Below you'll find distance to the site's neighbours and change in volume per atom of 10 point defects in crystals that contain tin, as calculated with PET-OMat-S in UPET.

| crystal | crystal structure | defect | mean distance to neighbours (Å) | change in volume (%) |
|---|---|---|---|---|
| Sn2TeSe | R-3m | Cl-doped, cell of 28 atoms | 3.192 | 1.34 |
| Ta3Nb3Sn2 | Pmm2 | 16.7% Zr | 3.133 | 1.27 |
| Si3SnO8 | Immm | Ge-doped, cell of 48 atoms | 1.913 | 1.20 |
| VCo2Sn | Heusler | Ta-doped, cell of 32 atoms | 2.619 | 1.16 |
| Si3Ge2Sn | P3m1 | 25% As | 2.490 | 1.14 |
| SiGeSn2 | P3m1 | 6.25% Bi | 2.913 | 1.01 |
| Cu2ZnSnS4 | I-4 | Pd-doped, cell of 32 atoms | 2.402 | 0.91 |
| Re3SnTe4S4 | R3m | Bi-doped, cell of 48 atoms | 2.976 | 0.62 |
| Nb3Sn | Pm-3n | Sb-doped, cell of 32 atoms | 2.969 | -0.16 |
| Nb4Sn3 | I4/mmm | Ga-doped, cell of 35 atoms | 3.161 | -0.78 |

Change in volume per atom and distance to the site's neighbours show no clear relation here. Averaged over the 3 crystals that contain silicon, the distance to the site's neighbours is 2.439 Å, compared with 2.922 Å for the rest.